**A table of mean nearest-neighbour distance and density for crystals of space group Cm**

Using PBEsol in VASP, we obtained the mean nearest-neighbour distance and density of 10 crystals of space group Cm. The table shows them. The mean atomic mass follows directly from the composition. It is not computed.

```
crystal      mean nearest-neighbour distance (Å)  density (g/cm³)  mean atomic mass (u)
Ir4SiGe3                                    2.44            13.37                126.86
Cd5HgTe5Se                                  2.76             6.16                123.30
In4NiAg6Au                                  2.81            10.66                113.51
Cu3Ag2Pt                                    2.60            12.00                100.24
GeSnSb4Se8                                  2.68             5.76                 93.58
VW3MoC4N                                    2.15            12.68                 76.05
SiGeSnC3                                    1.95             5.58                 42.58
AlGa5P3N3                                   2.05             4.68                 42.55
Si7GeSnC3                                   2.04             3.88                 35.33
Sc3Al3In2N8                                 2.07             5.37                 34.84
```

A trend links the two properties. When the density is higher, the mean atomic mass is usually higher as well. An exception is VW3MoC4N. Its density of 12.68 g/cm³ is higher than the 6.16 g/cm³ of Cd5HgTe5Se. Its mean atomic mass of 76.05 u is lower than the 123.30 u of Cd5HgTe5Se. More space per atom makes Cd5HgTe5Se less dense than VW3MoC4N. The volume per atom is 33.2 Å³ for Cd5HgTe5Se and 10.0 Å³ for VW3MoC4N. This more than offsets the heavier atoms of Cd5HgTe5Se. The 3 crystals that contain tin have a mean density of 5.07 g/cm³. The others have a mean of 9.27 g/cm³. For density, Ir4SiGe3 stands at the top with 13.37 g/cm³. Si7GeSnC3 stands at the bottom with 3.88 g/cm³. Whether every crystal here can be made is not settled by these calculations. Some are hypothetical.